**Ionisation energy, surface energy and minimum direct gap of films that contain rubidium from calculation**

Using Quantum ESPRESSO with PBE, we calculated the ionisation energy, surface energy and minimum direct gap of 8 films that contain rubidium, and the results are collected in the table.

| crystal | crystal structure | film | ionisation energy (eV) | surface energy (J/m²) | minimum direct gap (eV) |
|---|---|---|---|---|---|
| Rb2O(10-11) | R-3m | 18.2 Å | 1.76 | 0.16 | 0.320 |
| CsRbH2(11-20) | R-3m | 8.8 Å | 3.08 | 0.21 | 2.167 |
| RbLaO2(11-20) | R-3m | 3.8 Å | 3.36 | 0.52 | 2.130 |
| RbH(001) | rock salt | 9.0 Å | 3.49 | 0.11 | 3.030 |
| Rb2S3(100) | Cmc2_1 | 15.1 Å | 4.43 | 0.19 | 1.334 |
| RbKLa2Te4(010) | C2/m | 4.7 Å | 4.94 | 0.34 | 2.366 |
| RbF(001) | rock salt | 17.2 Å | 5.68 | 0.15 | 4.892 |
| RbKGeF6(11-20) | P3m1 | 5.9 Å | 7.51 | 0.28 | 5.460 |

Crystals with a higher ionisation energy mostly have a larger minimum direct gap as well, though not without exceptions. For Rb2S3(100) (ionisation energy 4.43 eV, minimum direct gap 1.334 eV) and CsRbH2(11-20) (ionisation energy 3.08 eV, minimum direct gap 2.167 eV), the tendency fails: the higher ionisation energy belongs to Rb2S3(100), yet its minimum direct gap is smaller. Among all entries, RbKGeF6(11-20) shows the largest minimum direct gap (5.460 eV) and Rb2O(10-11) the smallest (0.320 eV).